### Table of density, formation energy and mean nearest-neighbour distance for crystals that contain indium

For 9 crystals that contain indium, the density, formation energy and mean nearest-neighbour distance were calculated with r2SCAN using GPAW and are given below.

```
crystal,density (g/cm³),formation energy (eV/atom),mean nearest-neighbour distance (Å)
GaIn2Sb3 (I-4m2),5.6,-0.2275,2.752
ScAl2InAs4 (I4/mmm),5.2,-0.4628,2.728
InAu2 (C2/m),14.5,-0.1512,2.792
KGaIn2 (F-43m),5.4,-0.0101,3.241
InAuSb (P4/nmm),9.6,-0.0972,2.886
AlInAs2 (P3m1),4.7,-0.4849,2.505
In2GeS4 (I-4m2),4.7,-0.4904,2.551
CaIn2Sn (P4/mmm),6.2,-0.3999,3.282
Al3In2As4P (Cm),4.4,-0.5372,2.457
```

The formation energy ranges from -0.5372 eV/atom for Al3In2As4P to -0.0101 eV/atom for KGaIn2. The formation energy and the mean nearest-neighbour distance tend to rise together: a higher formation energy usually comes with a larger mean nearest-neighbour distance. InAu2 and CaIn2Sn run against this tendency. The formation energy is -0.1512 eV/atom for InAu2 and -0.3999 eV/atom for CaIn2Sn, but the mean nearest-neighbour distance of InAu2, 2.792 Å, is smaller than that of CaIn2Sn, 3.282 Å. Averaged over the 3 crystals that contain aluminium, the formation energy is -0.4950 eV/atom, compared with -0.2294 eV/atom for the rest.